Calculated effective electron mass, formation energy and volume per atom for a set of crystals of four elements

Here we give the effective electron mass, formation energy and volume per atom for 13 crystals of four elements. These are calculated values, obtained with PW91 in SIESTA 5.4.2.

| crystal | electron mass (mₑ) | formation energy (eV/atom) | volume per atom (Å³) |
|---|---|---|---|
| Sr2ZrTiO6 (P4/mcc) | 0.78 | -3.39 | 13.2 |
| ScInSi2O7 (C2) | 0.54 | -2.84 | 12.1 |
| LiHf2InO6 (Pmm2) | 0.59 | -2.66 | 14.6 |
| Sc2AlInO6 (R3) | 0.46 | -3.05 | 11.4 |
| Li2Al3AuO6 (C2/m) | 0.71 | -2.39 | 10.6 |
| Sr2ZrHfO6 (I4/m) | 0.65 | -3.48 | 14.1 |
| ScAlGa2O6 (R3) | 0.36 | -2.60 | 10.3 |
| ScAlIn2O6 (R3) | 0.31 | -2.44 | 11.7 |
| YAl2InN4 (Cmmm) | 0.14 | -0.88 | 11.7 |
| ZnHgS2O8 (Pm) | 0.43 | -1.32 | 12.2 |
| LiScHf2O6 (Pmm2) | 0.85 | -3.20 | 14.0 |
| Cs2HgPdI6 (I4/mmm) | 0.33 | -1.07 | 43.6 |
| HfGeSn2O8 (Immm) | 0.22 | -1.99 | 12.2 |

- YAl2InN4 has the highest formation energy in the set, at -0.88 eV/atom, while the lowest formation energy belongs to Sr2ZrHfO6, at -3.48 eV/atom.
- On the whole, the higher the formation energy, the smaller the effective electron mass.
- Li2Al3AuO6 goes against the trend when set beside Sc2AlInO6. Its formation energy is higher, -2.39 eV/atom against -3.05 eV/atom, while its effective electron mass is larger, 0.71 mₑ against 0.46 mₑ.
- Likewise, ZnHgS2O8 has a higher formation energy than ScAlIn2O6 (-1.32 eV/atom and -2.44 eV/atom), and yet the effective electron mass is larger for ZnHgS2O8, with 0.43 mₑ as opposed to 0.31 mₑ for ScAlIn2O6.